Calculated degree of spin polarisation near the Fermi level, net spin moment per atom and density of states near the Fermi level for crystals of two elements

We calculated degree of spin polarisation near the Fermi level, net spin moment per atom and density of states near the Fermi level for 13 crystals of two elements with RPBE, using GPAW, and put the results in the table below. The structures themselves were relaxed beforehand with PBEsol.

| crystal | degree of spin polarisation (%) | net moment per atom (μB) | DOS within 0.2 eV of the Fermi level (states/eV per atom) |
|---|---|---|---|
| Fe3Sn (Fm-3m) | 36.4 | 1.552 | 0.83 |
| Co5Cu (P-62m) | 60.8 | 1.318 | 0.73 |
| FeCu (P4/mmm) | 58.0 | 1.275 | 0.97 |
| CoPd (WC type) | 73.0 | 1.118 | 0.99 |
| CoCu (WC type) | 65.6 | 0.796 | 0.95 |
| CoCu (Pmmn) | 60.3 | 0.764 | 0.87 |
| CoCu (NiAs type) | 66.8 | 0.753 | 0.99 |
| CrP2 (P6/mmm) | 40.5 | 0.730 | 0.92 |
| VGe3 (Pm-3n) | 34.5 | 0.411 | 0.55 |
| CoCu3 (Pmm2) | 56.2 | 0.373 | 0.83 |
| CrB2 (P6/mmm) | 58.1 | 0.287 | 0.88 |
| In4Mo (Immm) | 4.2 | 0.270 | 0.50 |
| Al4Mo (Immm) | 2.7 | 0.094 | 0.45 |

Averaged over the 6 crystals that contain cobalt, density of states near the Fermi level comes to 0.89 states/eV per atom. For all the others it's 0.73 states/eV per atom. In most cases, a crystal with a higher degree of spin polarisation near the Fermi level also has a higher density of states near the Fermi level. One exception is Co5Cu against CrP2: Co5Cu has the higher degree of spin polarisation near the Fermi level (60.8 % versus 40.5 %), but its density of states near the Fermi level is lower, 0.73 states/eV per atom versus 0.92 states/eV per atom.